### Lattice parameter c, product of resistivity and mean free path and mean nearest-neighbour distance across crystals of space group R32

For 10 crystals of space group R32, the table gives the lattice parameter c, product of resistivity and mean free path and mean nearest-neighbour distance as calculated with PBEsol in VASP.

```
crystal    c (Å)  resistivity × mean free path (×10⁻¹⁶ Ω m²)  mean nearest-neighbour distance (Å)
InAg5    14.3286                                        11.0                                2.886
InAu5    14.4857                                        10.3                                2.886
BeCd5    13.6766                                        12.0                                2.875
TiAl5    13.3672                                        11.3                                2.751
TaAl5    13.2685                                        23.2                                2.739
PtRu5    12.8595                                         7.5                                2.648
IrRu5    12.7905                                         5.3                                2.637
RhRu5    12.7625                                         5.7                                2.632
InCu5    12.9174                                         8.6                                2.586
Zn5Be    13.4410                                        10.0                                2.585
```

TaAl5 has the largest product of resistivity and mean free path in the table (23.2 ×10⁻¹⁶ Ω m²), and IrRu5 has the smallest product of resistivity and mean free path (5.3 ×10⁻¹⁶ Ω m²). In most cases, the crystal with the larger lattice parameter c also has the larger product of resistivity and mean free path. InAu5 departs from this trend: its lattice parameter c is larger than that of TaAl5 (14.4857 Å against 13.2685 Å), yet its product of resistivity and mean free path is smaller (10.3 ×10⁻¹⁶ Ω m² against 23.2 ×10⁻¹⁶ Ω m²). Averaged over the 3 crystals that contain ruthenium, the product of resistivity and mean free path is 6.2 ×10⁻¹⁶ Ω m², compared with 12.3 ×10⁻¹⁶ Ω m² for the rest. Moving one element down its group gives the series InCu5 8.6 ×10⁻¹⁶ Ω m², InAg5 11.0 ×10⁻¹⁶ Ω m², InAu5 10.3 ×10⁻¹⁶ Ω m², but the product of resistivity and mean free path does not change in one direction.